### Results for crystals that contain silicon: Fermi velocity, mean nearest-neighbour distance and density of states near the Fermi level

For this sheet I ran rev-vdW-DF2 calculations in VASP on 12 crystals that contain silicon. The table gives the resulting Fermi velocity, mean nearest-neighbour distance and density of states near the Fermi level. The column of mean atomic mass needs no calculation, since the formula determines it.

```json
[
  {"crystal": "CaSiN2", "structure": "P-6m2", "mean Fermi velocity (×10⁵ m/s)": 3.10, "mean atomic mass (u)": 24.0, "mean nearest-neighbour distance (Å)": 2.0274, "DOS within 0.2 eV of the Fermi level (states/eV per atom)": 0.78},
  {"crystal": "Si2SnC", "structure": "R3m", "mean Fermi velocity (×10⁵ m/s)": 9.19, "mean atomic mass (u)": 46.7, "mean nearest-neighbour distance (Å)": 2.1066, "DOS within 0.2 eV of the Fermi level (states/eV per atom)": 0.29},
  {"crystal": "SiC", "structure": "rock salt", "mean Fermi velocity (×10⁵ m/s)": 4.90, "mean atomic mass (u)": 20.0, "mean nearest-neighbour distance (Å)": 2.0283, "DOS within 0.2 eV of the Fermi level (states/eV per atom)": 0.15},
  {"crystal": "SiSn2C", "structure": "R3m", "mean Fermi velocity (×10⁵ m/s)": 6.95, "mean atomic mass (u)": 69.4, "mean nearest-neighbour distance (Å)": 2.1626, "DOS within 0.2 eV of the Fermi level (states/eV per atom)": 0.41},
  {"crystal": "BaSiN2", "structure": "P-6m2", "mean Fermi velocity (×10⁵ m/s)": 5.61, "mean atomic mass (u)": 48.4, "mean nearest-neighbour distance (Å)": 2.2291, "DOS within 0.2 eV of the Fermi level (states/eV per atom)": 0.44},
  {"crystal": "SrSiN2", "structure": "P-6m2", "mean Fermi velocity (×10⁵ m/s)": 4.72, "mean atomic mass (u)": 35.9, "mean nearest-neighbour distance (Å)": 2.1266, "DOS within 0.2 eV of the Fermi level (states/eV per atom)": 0.52},
  {"crystal": "Ti2SiGe", "structure": "Pmmm", "mean Fermi velocity (×10⁵ m/s)": 3.46, "mean atomic mass (u)": 49.1, "mean nearest-neighbour distance (Å)": 2.6203, "DOS within 0.2 eV of the Fermi level (states/eV per atom)": 0.60},
  {"crystal": "TaNiSi2", "structure": "I4/mmm", "mean Fermi velocity (×10⁵ m/s)": 2.94, "mean atomic mass (u)": 74.0, "mean nearest-neighbour distance (Å)": 2.5867, "DOS within 0.2 eV of the Fermi level (states/eV per atom)": 0.77},
  {"crystal": "SiSn2Pb", "structure": "R3m", "mean Fermi velocity (×10⁵ m/s)": 6.02, "mean atomic mass (u)": 118.2, "mean nearest-neighbour distance (Å)": 2.7552, "DOS within 0.2 eV of the Fermi level (states/eV per atom)": 0.18},
  {"crystal": "CoPdSiGe", "structure": "P4mm", "mean Fermi velocity (×10⁵ m/s)": 3.24, "mean atomic mass (u)": 66.5, "mean nearest-neighbour distance (Å)": 2.3897, "DOS within 0.2 eV of the Fermi level (states/eV per atom)": 0.59},
  {"crystal": "SiTe2", "structure": "CdI2 type", "mean Fermi velocity (×10⁵ m/s)": 5.16, "mean atomic mass (u)": 94.4, "mean nearest-neighbour distance (Å)": 2.7370, "DOS within 0.2 eV of the Fermi level (states/eV per atom)": 0.51},
  {"crystal": "CoPtSiGe", "structure": "P4mm", "mean Fermi velocity (×10⁵ m/s)": 2.97, "mean atomic mass (u)": 88.7, "mean nearest-neighbour distance (Å)": 2.3781, "DOS within 0.2 eV of the Fermi level (states/eV per atom)": 0.66}
]
```

In this table CaSiN2 has the highest density of states near the Fermi level, 0.78 states/eV per atom, and SiC the lowest, 0.15 states/eV per atom. The Fermi velocity and the density of states near the Fermi level tend to move in opposite directions: where the Fermi velocity is higher, the density of states near the Fermi level is mostly lower. I note an exception in SiSn2C and SiC: SiSn2C has the higher Fermi velocity (6.95 ×10⁵ m/s, against 4.90 ×10⁵ m/s for SiC), while its density of states near the Fermi level of 0.41 states/eV per atom is higher than the 0.15 states/eV per atom of SiC.